**Results for crystals of four elements: shear modulus, elastic constant C33 and Poisson's ratio**

This table holds calculated values of the shear modulus, elastic constant C33 and Poisson's ratio for 8 crystals of four elements, obtained with MACE-MPA-0 in MACE 0.3.16.

\begin{tabular}{lrrrr}
\hline
crystal & structure & shear modulus (GPa) & C33 (GPa) & Poisson's ratio \\
\hline
LaGdTeO2 & P3m1 & 42.54 & 155 & 0.289 \\
VPbB2O6 & R-3 & 39.45 & 89 & 0.321 \\
TaCoNi3Ge & P3m1 & 60.19 & 294 & 0.372 \\
Sc2TiInO6 & R3 & 62.28 & 232 & 0.324 \\
Sr3Ti2SnO9 & P-3m1 & 95.80 & 283 & 0.252 \\
FeNiPdPt & P4/mmm & 88.81 & 262 & 0.306 \\
Y2AlInN4 & P-4m2 & 53.17 & 147 & 0.316 \\
Hg4Te2SeS & P3m1 & 13.74 & 65 & 0.339 \\
\hline
\end{tabular}

The elastic constant C33 and the shear modulus largely go together: a higher elastic constant C33 usually comes with a higher shear modulus. TaCoNi3Ge and FeNiPdPt go against this tendency: TaCoNi3Ge has the higher elastic constant C33 (294 GPa against 262 GPa), yet its shear modulus is lower (60.19 GPa against 88.81 GPa). The elastic constant C33 ranges from 65 GPa for Hg4Te2SeS to 294 GPa for TaCoNi3Ge.